# Electron affinity, ionisation energy and band gap of films that contain oxygen

For 12 films that contain oxygen, the table gives electron affinity, ionisation energy and band gap. The values come from PBE0@PBE calculations run in GPAW. The calculations start from structures already relaxed with PBE.

| crystal | crystal structure | film | electron affinity (eV) | ionisation energy (eV) | band gap (eV) |
|---|---|---|---|---|---|
| SiO2(100) | P4_2/mnm | 4.2 Å | 3.394 | 10.668 | 7.3 |
| ZrO2(001) | P2_1/c | 8.0 Å | 2.158 | 8.747 | 6.6 |
| ZrGeO4(001) | I4_1/a | 10.7 Å | 2.884 | 9.214 | 6.3 |
| YNbO4(100) | P2_1 | 10.4 Å | 2.892 | 8.357 | 5.5 |
| TaNbO5(010) | Cm | 5.8 Å | 2.674 | 7.833 | 5.2 |
| Mg2SO(110) | P4/mmm | 19.4 Å | 1.875 | 6.975 | 5.1 |
| BaHgO2(11-20) | R-3m | 4.2 Å | 1.451 | 6.327 | 4.9 |
| GeO2(0001) | P3_221 | 5.8 Å | 5.436 | 9.995 | 4.6 |
| CaO(110) | rock salt | 10.2 Å | 0.958 | 5.301 | 4.3 |
| Na2HgO2(110) | I4/mmm | 4.9 Å | 2.122 | 6.455 | 4.3 |
| MgZnO2(11-20) | R3m | 9.8 Å | 3.118 | 7.415 | 4.3 |
| Cs3Na6B3Se2O7(100) | – | 9 Å, Se at the surface | 1.160 | 4.600 | 3.4 |

On the whole, ionisation energy follows band gap: where the band gap is larger, the ionisation energy tends to be higher. The trend does not hold for YNbO4(100) and GeO2(0001). Although the band gap of YNbO4(100) is larger (5.5 eV versus 4.6 eV), its ionisation energy is lower (8.357 eV versus 9.995 eV). SiO2(100) and Cs3Na6B3Se2O7(100) mark the two ends of the range in band gap, with 7.3 eV and 3.4 eV.